Listed below are 6 crystals of space group Cm that contain antimony with their lattice parameter a and lattice parameter b, as computed with revPBE+D3(BJ) in CP2K 2026.2. The column of mean atomic mass depends only on the formula of each crystal, not on the calculations.

```
crystal	mean atomic mass (u)	a (Å)	b (Å)
Ga2SbP	73.05	15.0870	4.061
BiSb3Te3Se2S	114.71	19.4385	4.144
GaIn2BiSb2	125.31	15.1299	4.548
GaIn2Sb2P	95.64	14.3831	4.355
In4SbAs2P	95.23	14.4099	4.339
GaIn2Sb2As	102.97	14.5984	4.410
```

The lattice parameter b and the mean atomic mass tend to increase together across the table. GaIn2Sb2P and BiSb3Te3Se2S are one exception. GaIn2Sb2P has the larger lattice parameter b of the two, 4.355 Å compared with 4.144 Å, while its mean atomic mass, 95.64 u, is lower than that of BiSb3Te3Se2S, 114.71 u. The lattice parameter b ranges from 4.061 Å for Ga2SbP to 4.548 Å for GaIn2BiSb2.